Effective electron mass, Young's modulus, minimum direct gap and transverse speed of sound for a set of crystals that contain lutetium

For 6 crystals that contain lutetium I computed effective electron mass, Young's modulus, minimum direct gap and transverse speed of sound at the PBE level in VASP 6.6.1. The table gives the values.

```
crystal,structure,electron mass (mₑ),Young's modulus (GPa),minimum direct gap (eV),transverse speed of sound (km/s)
Lu2HgS4,spinel,0.09,62.87,0.37,1.90
LuHS,P4/nmm,0.35,148.30,0.44,2.75
Lu2CdS4,spinel,0.22,65.96,1.22,2.08
LuSbO4,P2_12_12,0.34,160.66,1.49,2.80
Lu2InN3,Immm,0.37,271.25,1.59,3.23
CaLu2S4,spinel,0.50,43.46,2.68,1.82
```

Without a single exception, the sequence by transverse speed of sound matches the sequence by Young's modulus. Of all the crystals, Lu2InN3 has the highest transverse speed of sound, at 3.23 km/s, and CaLu2S4 has the lowest, at 1.82 km/s.